# Crystals that contain sulfur, calculated volume per atom and minimum direct gap

For 11 crystals that contain sulfur, we calculated the volume per atom and minimum direct gap with PBEsol+D3, using GPAW. The results are collected in the table below. The mean atomic mass is not a result of the calculations. It follows directly from the formula.

```json
[
  {"crystal": "SiS2", "structure": "Ibam", "volume per atom (Å³)": 22.800, "mean atomic mass (u)": 30.7, "minimum direct gap (eV)": 2.78},
  {"crystal": "Al2CdS4", "structure": "spinel", "volume per atom (Å³)": 18.802, "mean atomic mass (u)": 42.1, "minimum direct gap (eV)": 2.50},
  {"crystal": "Al2SeS", "structure": "R3m", "volume per atom (Å³)": 22.448, "mean atomic mass (u)": 41.2, "minimum direct gap (eV)": 2.34},
  {"crystal": "Al4Se3S", "structure": "P3m1", "volume per atom (Å³)": 23.303, "mean atomic mass (u)": 47.1, "minimum direct gap (eV)": 2.15},
  {"crystal": "MgCdS2", "structure": "P-4m2", "volume per atom (Å³)": 22.979, "mean atomic mass (u)": 50.2, "minimum direct gap (eV)": 2.10},
  {"crystal": "Na3SbS4", "structure": "I-43m", "volume per atom (Å³)": 21.870, "mean atomic mass (u)": 39.9, "minimum direct gap (eV)": 1.87},
  {"crystal": "Ga2CdS4", "structure": "spinel", "volume per atom (Å³)": 19.493, "mean atomic mass (u)": 54.3, "minimum direct gap (eV)": 1.75},
  {"crystal": "LiGaS2", "structure": "R3m", "volume per atom (Å³)": 17.330, "mean atomic mass (u)": 35.2, "minimum direct gap (eV)": 1.55},
  {"crystal": "Zn4Te2SeS", "structure": "P-42m", "volume per atom (Å³)": 23.447, "mean atomic mass (u)": 78.5, "minimum direct gap (eV)": 0.99},
  {"crystal": "In2SeS", "structure": "R3m", "volume per atom (Å³)": 26.273, "mean atomic mass (u)": 85.2, "minimum direct gap (eV)": 0.50},
  {"crystal": "Zn2TeS", "structure": "P3m1", "volume per atom (Å³)": 22.729, "mean atomic mass (u)": 72.6, "minimum direct gap (eV)": 0.29}
]
```

In most cases, the crystal with the larger minimum direct gap has the lower mean atomic mass. An example that does not fit is Al4Se3S, whose minimum direct gap (2.15 eV) is larger than that of LiGaS2 (1.55 eV), although its mean atomic mass (47.1 u) is higher than that of LiGaS2 (35.2 u). Likewise, Al2CdS4 has a larger minimum direct gap than Na3SbS4, at 2.50 eV compared with 1.87 eV, and still its mean atomic mass is higher, with 42.1 u for Al2CdS4 against 39.9 u for Na3SbS4. SiS2 has the largest minimum direct gap in the table, 2.78 eV, and Zn2TeS the smallest, 0.29 eV. The mean minimum direct gap is 2.33 eV among the 3 crystals that contain aluminium and 1.48 eV among all others.